### Calculated lattice parameter a, density and electron–phonon coupling constant for crystals of the Cu3Au type

Below are calculated values of the lattice parameter a, density and electron–phonon coupling constant for 7 crystals of the Cu3Au type. The method throughout was PBEsol, run in the unnamed code.

| crystal | a (Å) | density (g/cm³) | electron–phonon coupling λ |
|---|---|---|---|
| Cu3Ge | 3.6569 | 8.939 | 0.319 |
| TaCo3 | 3.5894 | 12.846 | 0.180 |
| HfRh3 | 3.8944 | 13.697 | 0.379 |
| TaRh3 | 3.8460 | 14.293 | 0.225 |
| TiIr3 | 3.8331 | 18.415 | 0.394 |
| LuPt3 | 4.0253 | 19.355 | 0.279 |
| TaIr3 | 3.8832 | 21.485 | 0.202 |

The largest electron–phonon coupling constant in the table belongs to TiIr3 (0.394), and the smallest to TaCo3 (0.180). Lattice parameter a and electron–phonon coupling constant do not appear to be connected in any clear way across these crystals. With a lattice parameter a of 3.8460 Å, TaRh3 is very near TiIr3 at 3.8331 Å. The electron–phonon coupling constant is another matter: 0.225 against 0.394. Averaged over the 3 crystals that contain tantalum, the electron–phonon coupling constant is 0.202. For the remainder the average is 0.343. In the series TaCo3 0.180, TaRh3 0.225, TaIr3 0.202, only one element is swapped for the next one down its group, and the electron–phonon coupling constant does not move in one direction all the way.